For 15 crystals of space group Cm that contain oxygen I computed the Young's modulus, transverse speed of sound and formation energy with MACE-MPA-0 in MACE, and the results are collected in the table below.

| crystal | Young's modulus (GPa) | transverse speed of sound (km/s) | formation energy (eV/atom) |
|---|---|---|---|
| LaY3Si6N8O6 | 228.0 | 4.5 | −2.193 |
| Mg3Al2SnO8 | 185.2 | 4.2 | −2.723 |
| Al3In2CuO8 | 159.1 | 3.4 | −2.275 |
| Sc2TiSiO7 | 153.2 | 4.2 | −3.387 |
| MgZn5Al3GaO12 | 140.8 | 3.3 | −2.197 |
| ScAlIn2O6 | 122.3 | 3.0 | −2.470 |
| Mg2Zn3O5 | 119.7 | 3.2 | −2.043 |
| Mg3CdO4 | 104.2 | 3.1 | −2.308 |
| Y2ZrSiO7 | 100.3 | 3.0 | −3.452 |
| LaBi3O8 | 93.7 | 2.1 | −1.619 |
| Mg3Zn2HgO6 | 90.5 | 2.5 | −1.944 |
| Mg3ZnCd2O6 | 85.0 | 2.6 | −2.008 |
| Li2TaNbO6 | 83.6 | 2.5 | −2.674 |
| Zn6TeSO4 | 82.2 | 2.4 | −1.149 |
| MgZnCd2O4 | 73.2 | 2.2 | −1.635 |

There is a general tendency for the Young's modulus to be higher where the transverse speed of sound is higher, with some exceptions. One pair that goes against the trend is Li2TaNbO6 and LaBi3O8. The transverse speed of sound is 2.5 km/s for Li2TaNbO6 and 2.1 km/s for LaBi3O8, while the Young's modulus is 83.6 GPa and 93.7 GPa, so the Young's modulus of Li2TaNbO6 is lower despite its higher transverse speed of sound. Averaged over the 3 entries that contain silicon, the transverse speed of sound is 3.9 km/s, while the remaining crystals average 2.9 km/s. The transverse speed of sound spans from 2.1 km/s for LaBi3O8 up to 4.5 km/s for LaY3Si6N8O6.